### Computed formation energy, mean nearest-neighbour distance and density across crystals that contain tantalum

We ran MACE-MPA-0 calculations in MACE for 12 crystals that contain tantalum. The table gives the resulting formation energy, mean nearest-neighbour distance and density for each of them.

```
crystal,structure,formation energy (eV/atom),mean nearest-neighbour distance (Å),density (g/cm³)
TaIrSi2,Pmn2_1,-0.3683,2.47,12.61
HfTaGe2,P4/mmm,-0.2786,2.65,11.20
TaSi,CsCl type,-0.0983,2.75,10.83
ZrTa5Ge3C3,P3m1,0.0702,2.22,9.92
TaNb2VN4,R-3m,-0.9422,2.15,9.39
TiTaNbC3,I4mm,-0.7287,2.19,9.06
TaNbAs4,P2/c,-0.5162,2.62,8.74
CaLaTa2O6,Fm-3m,-2.9148,2.19,7.99
TiTaSi2,Cmmm,-0.3844,2.58,7.81
TaRuSn2O6,Pmm2,-1.7146,2.04,7.51
YTaO4,Pbcn,-3.2626,2.00,7.06
Sr3HfTaNbO9,Amm2,-3.1363,2.20,6.91
```

Crystals with a higher formation energy mostly have a higher density as well, though the trend is not strict. Compare ZrTa5Ge3C3 with TaIrSi2: the formation energy is higher for ZrTa5Ge3C3 (0.0702 eV/atom against -0.3683 eV/atom), while the density is lower (9.92 g/cm³ against 12.61 g/cm³). Of all the crystals, 4 contain oxygen. Their mean formation energy is -2.7571 eV/atom, against -0.4058 eV/atom for the remaining ones.